# Crystals of space group Pm-3m that contain selenium and their calculated volume per atom and density

For 14 crystals of space group Pm-3m that contain selenium, the table reports volume per atom and density as obtained from calculations with PBE. These calculations were carried out in VASP. The mean atomic mass is not a calculated result. It follows directly from the chemical formula.

| crystal | mean atomic mass (u) | volume per atom (Å³) | density (g/cm³) |
|---|---|---|---|
| SnPb3Se4 | 132 | 29.5 | 7.42 |
| TiTe3Se | 102 | 29.4 | 5.75 |
| SbSe4 | 88 | 25.9 | 5.61 |
| Sn4Se3 | 102 | 30.6 | 5.52 |
| LuSc4Se3 | 74 | 22.5 | 5.45 |
| CaSn3Se4 | 89 | 27.6 | 5.36 |
| YbSe4 | 98 | 30.6 | 5.30 |
| ZnBe3Se4 | 51 | 17.6 | 4.82 |
| ScSn3Se | 96 | 34.4 | 4.63 |
| Ti4Se | 54 | 20.1 | 4.46 |
| MgSe | 52 | 24.7 | 3.47 |
| Be4Se | 23 | 12.4 | 3.08 |
| Na3HSe | 30 | 18.8 | 2.62 |
| B7Se | 19 | 12.7 | 2.53 |

- Across the table, the volume per atom is largest for ScSn3Se and smallest for Be4Se. The two values are 34.4 Å³ and 12.4 Å³.
- The data show a tendency for the mean atomic mass and the volume per atom to move together. A crystal with a higher mean atomic mass mostly has a larger volume per atom.
- SnPb3Se4 runs against this tendency when compared with ScSn3Se. Its mean atomic mass is higher, with 132 u as opposed to 96 u. Its volume per atom, however, is smaller, with 29.5 Å³ as opposed to 34.4 Å³.
- The mean volume per atom is 30.5 Å³ over the 4 crystals that contain tin. Over all other crystals it is 21.5 Å³.